The table collects calculated band gaps for 12 crystals that contain iodine. The method was TPSS, and the program Quantum ESPRESSO 7.5. The calculations use structures that had previously been relaxed with r2SCAN. Unlike the other columns, the mean atomic mass was not calculated but taken from the formula.

```
crystal      structure  mean atomic mass (u)  band gap (eV)
KICl2             R-3m                  59.2          2.281
Na2IBr          P4/mmm                  63.2          4.166
Ca4IBr7             Cm                  70.5          4.277
RbICl2            R-3m                  70.8          2.272
CsICl2            R-3m                  82.7          2.407
Rb12IBr10Cl       C2/m                  82.8          4.101
Sr2IBr2Cl         P3m1                  82.9          3.543
Sr4IBr7             Cm                  86.4          4.434
Na2AgI3          P-3m1                  89.1          2.678
K2AgI3           P-3m1                  94.5          2.760
Cs2ZrI3Br3         R3m                 108.6          2.135
Rb2AgI3          P-3m1                 109.9          2.692
```

Knowing the mean atomic mass of a crystal in this table tells us little about its band gap. The band gap ranges from 2.135 eV for Cs2ZrI3Br3 to 4.434 eV for Sr4IBr7.